For 19 point defects in crystals that contain antimony, the outward shift of the neighbours, maximum shift of a host atom and defect formation energy were calculated with MACE-MPA-0, using MACE 0.3.16. The results are collected in the table that follows.

| crystal | crystal structure | defect | mean outward shift of neighbours (Å) | max. shift of a host atom (Å) | defect formation energy (eV) |
|---|---|---|---|---|---|
| Al2GaSbP2 | P3m1 | Ga vacancy, cell of 23 atoms | -0.04 | 0.11 | 2.9 |
| Al2SbAs | R3m | As-on-Al antisite (next to 3 As and 1 Sb), cell of 28 atoms | 0.11 | 0.12 | 1.6 |
| InAlSb2 | P-4m2 | In-on-Sb antisite, cell of 32 atoms | -0.02 | 0.12 | 1.1 |
| Al2InBSb4 | Pmm2 | Sb-on-Al antisite, cell of 32 atoms | 0.20 | 0.25 | 0.9 |
| In3Sb2P | P3m1 | In-on-Sb antisite (site 1 of 2), cell of 24 atoms | -0.03 | 0.07 | 0.9 |
| Al6SbAs2P3 | C2 | P-on-As antisite, cell of 36 atoms | -0.07 | 0.07 | -0.3 |
| BiSbTe2Se | – | Se vacancy (next to 4 Bi and 2 Sb), sheet, cell of 19 atoms | -0.14 | 0.27 | 1.5 |
| CaMn2Sb2 | P-3m1 | Ca-on-Sb antisite, −2.4% biaxial strain in the (0001) plane, cell of 30 atoms | -0.55 | 0.75 | 3.0 |
| Al6SbAs5 | P3m1 | As-on-Al antisite (site 4 of 6), cell of 48 atoms | 0.08 | 0.08 | 1.9 |
| BiSbTe3 | – | Sb-on-Te antisite (next to 2 Bi and 1 Sb), sheet, cell of 20 atoms | -0.06 | 0.10 | 0.7 |
| Ga4SbAs3 | P-43m | Ga-on-Sb antisite, cell of 32 atoms | -0.16 | 0.16 | 0.6 |
| Sb4Te3Se3 | – | Sb vacancy (site 2 of 4), sheet, cell of 19 atoms | -0.45 | 2.42 | 1.3 |
| CsSb2S4 | P-1 | Cs vacancy, cell of 27 atoms | 0.04 | 0.41 | 2.7 |
| Zn2Ni2SbAs | P4mm | Sb-on-As antisite, cell of 24 atoms | 0.11 | 0.14 | -0.1 |
| Ga2SbAs | R3m | Sb-on-Ga antisite (next to 3 As and 1 Sb), cell of 28 atoms | 0.20 | 0.23 | 1.1 |
| BiSb3Te4Se2 | – | Se vacancy (next to 2 Bi and 4 Sb), sheet, cell of 19 atoms | -0.13 | 0.27 | 1.4 |
| AlGa4Sb5 | R3m | Al-on-Ga antisite (site 4 of 4), cell of 30 atoms | 0.00 | 0.01 | 0.0 |
| Al3InSb2P2 | Cm | In-on-Al antisite (site 1 of 3), cell of 32 atoms | 0.14 | 0.16 | 0.6 |
| Al3SbAs2 | Imm2 | Sb-on-As antisite, cell of 30 atoms | 0.15 | 0.16 | 0.8 |

Within this set, defect formation energy and outward shift of the neighbours vary without an evident link. Averaged over the 3 crystals that contain selenium, the outward shift of the neighbours is -0.24 Å. For the remainder, the average is 0.01 Å. The defects considered here are neutral, and their energies refer to atoms exchanged with the pure elements.